### Minimum direct gap and effective hole mass in crystals of four elements, calculated values

For 12 crystals of four elements, the table gives the minimum direct gap and effective hole mass as calculated with RPBE using SIESTA. Structural relaxation preceded these calculations and used PBE. Unlike the other columns, the mean atomic mass follows directly from the formula.

| crystal | structure | minimum direct gap (eV) | mean atomic mass (u) | hole mass (mₑ) |
|---|---|---|---|---|
| Zn2GeSnO6 | R3 | 1.9 | 41.8 | 2.46 |
| YTaSi2O8 | I-4 | 3.4 | 37.8 | 1.65 |
| CsLaNb2O7 | P4/mmm | 1.8 | 51.8 | 1.55 |
| Sr3Hf2SnO9 | P4/mmm | 3.1 | 58.8 | 1.39 |
| Ba2ZrTiO6 | P4/mmm | 2.3 | 51.0 | 1.31 |
| LaTaSi2O8 | I-4 | 3.1 | 42.0 | 1.27 |
| Y2Al3BN6 | P3m1 | 1.8 | 29.5 | 0.94 |
| La2ScAlO6 | P4/mmm | 3.0 | 44.6 | 0.78 |
| Y9Sc2InN12 | C2/m | 1.1 | 48.9 | 0.44 |
| Na3Li2Ag3Se4 | Cm | 0.5 | 60.2 | 0.43 |
| Ca2TaSbO6 | I4/m | 1.7 | 47.9 | 0.38 |
| ZnCdPb6Se8 | P2/m | 0.6 | 128.3 | 0.21 |

Of the crystals listed, YTaSi2O8 has the largest minimum direct gap, at 3.4 eV, and Na3Li2Ag3Se4 the smallest, at 0.5 eV. In most cases, a crystal with a larger minimum direct gap also has a larger effective hole mass. Compared with Zn2GeSnO6, LaTaSi2O8 has the larger minimum direct gap (3.1 eV against 1.9 eV) and still the smaller effective hole mass (1.27 mₑ against 2.46 mₑ). La2ScAlO6 and CsLaNb2O7 form a further exception: La2ScAlO6 has the larger minimum direct gap (3.0 eV against 1.8 eV), yet its effective hole mass is smaller than that of CsLaNb2O7 (0.78 mₑ against 1.55 mₑ). Crystals that contain oxygen, 8 in number, average 2.5 eV in minimum direct gap. The remaining ones average 1.0 eV.